We calculated mean nearest-neighbour distance and density for 18 crystals of two elements with EAM, using LAMMPS, and put the results in the table below. The mean atomic mass is fixed by the formula alone and isn't an output of the calculations.

| crystal | structure | mean nearest-neighbour distance (Å) | density (g/cm³) | mean atomic mass (u) |
|---|---|---|---|---|
| AuPd | P4/mmm | 2.82 | 15.914 | 152 |
| FeCo | Cmmm | 2.45 | 8.395 | 57 |
| W2Mo3 | I4/mmm | 2.74 | 13.745 | 131 |
| CoNi3 | P4/mmm | 2.44 | 8.787 | 59 |
| CoCu4 | I4/m | 2.54 | 8.897 | 63 |
| WMo6 | C2/m | 2.73 | 11.477 | 109 |
| FeCo3 | Pmmm | 2.50 | 8.600 | 58 |
| WMo2 | Cmmm | 2.74 | 13.156 | 125 |
| CoCu3 | P-6m2 | 2.53 | 8.815 | 62 |
| NiAu7 | Fm-3m | 2.85 | 18.285 | 180 |
| FeW | Cmmm | 2.58 | 14.392 | 120 |
| Cu3Au5 | I4/mmm | 2.74 | 16.673 | 147 |
| Au5Mo | P-3m1 | 2.77 | 17.308 | 180 |
| MgPd3 | Cu3Au type | 2.83 | 8.909 | 86 |
| TaW7 | C2/m | 2.73 | 18.964 | 183 |
| TiMo7 | P2/m | 2.72 | 9.437 | 90 |
| Co5Cu3 | P-6m2 | 2.51 | 8.808 | 61 |
| Ni4Pt | C2/m | 2.47 | 12.596 | 86 |

The range of mean nearest-neighbour distance runs from 2.44 Å for CoNi3 up to 2.85 Å for NiAu7. There's a general trend here: the larger the mean nearest-neighbour distance, the higher the mean atomic mass, more or less. MgPd3 and TaW7 don't follow the trend. The mean nearest-neighbour distance of MgPd3 is 2.83 Å, that of TaW7 2.73 Å, yet MgPd3 has the lower mean atomic mass: 86 u against 183 u.